## Work function, density of states near the Fermi level and mean nearest-neighbour distance in a set of films with (110) faces that contain cobalt

Below are 11 films with (110) faces that contain cobalt. Their work function, density of states near the Fermi level and mean nearest-neighbour distance come from PBE calculations carried out in GPAW 26.7.0.

| crystal | crystal structure | film | work function (eV) | DOS within 0.2 eV of the Fermi level (states/eV per atom) | mean nearest-neighbour distance (Å) |
|---|---|---|---|---|---|
| CoNiSi4(110) | I4_1/amd | 7.6 Å | 4.96 | 0.4 | 2.33 |
| AlGa2Co3(110) | – | 12 Å, Al at the surface | 4.87 | 0.6 | 2.46 |
| CoN(110) | zinc blende | 4.5 Å | 5.05 | 0.7 | 1.77 |
| AlCo(110) | CsCl type | 8.1 Å | 4.86 | 0.7 | 2.44 |
| GaCo(110) | CsCl type | 8.1 Å | 4.83 | 0.8 | 2.46 |
| TiGa2Co3(110) | – | 12 Å, Ti at the surface | 4.62 | 0.8 | 2.47 |
| Fe2CoCu(110) | Pmmm | 8.3 Å | 4.83 | 1.0 | 2.46 |
| BeCo(110) | CsCl type | 11.0 Å | 4.94 | 1.0 | 2.23 |
| CoNiW2(110) | Pmmm | 4.3 Å | 4.83 | 1.2 | 2.50 |
| MnFe2Co(110) | P4mm | 8.0 Å | 4.74 | 1.2 | 2.42 |
| AlGaCo2(110) | P4/mmm | 4.1 Å | 4.74 | 1.6 | 2.48 |

Of all entries, CoN(110) has the largest work function (5.05 eV) and TiGa2Co3(110) has the smallest (4.62 eV). The work function and the mean nearest-neighbour distance tend to move in opposite directions: a larger work function usually means a smaller mean nearest-neighbour distance. For AlGa2Co3(110) and MnFe2Co(110), the work function is 4.87 eV and 4.74 eV, and the mean nearest-neighbour distance is 2.46 Å and 2.42 Å. Here the crystal with the larger work function has the larger mean nearest-neighbour distance, against the tendency. The 4 crystals that contain gallium have a mean work function of 4.77 eV, the others one of 4.89 eV.